For 11 crystals of space group R-3m, the mean nearest-neighbour distance and band gap were calculated with LDA, using CP2K 2026.2, and are given below. The column of mean atomic mass was derived from the formulas alone.

| crystal | mean nearest-neighbour distance (Å) | band gap (eV) | mean atomic mass (u) |
|---|---|---|---|
| ZnAg | 2.7221 | 0.00 | 86.62 |
| Ge2Pb3S5 | 2.7661 | 0.00 | 92.72 |
| Sb4Te5Se | 3.0007 | 0.00 | 120.40 |
| Zr2PC | 2.4055 | 0.00 | 56.36 |
| AgBiSe2 | 2.8214 | 0.00 | 118.70 |
| GaInCu2O4 | 1.8890 | 0.42 | 46.95 |
| RbTlO2 | 2.4395 | 0.91 | 80.46 |
| ScGaN2 | 2.1485 | 1.37 | 35.67 |
| Mg3ZnS4 | 2.5493 | 1.48 | 33.32 |
| B6P | 1.7494 | 2.45 | 13.69 |
| MgO2 | 1.6686 | 2.53 | 18.77 |

Crystals with a higher mean atomic mass mostly had a smaller band gap. RbTlO2 and Zr2PC went against this. With a mean atomic mass of 80.46 u, RbTlO2 exceeded Zr2PC, at 56.36 u, yet the band gap of RbTlO2 was 0.91 eV and thus larger than the 0.00 eV of Zr2PC.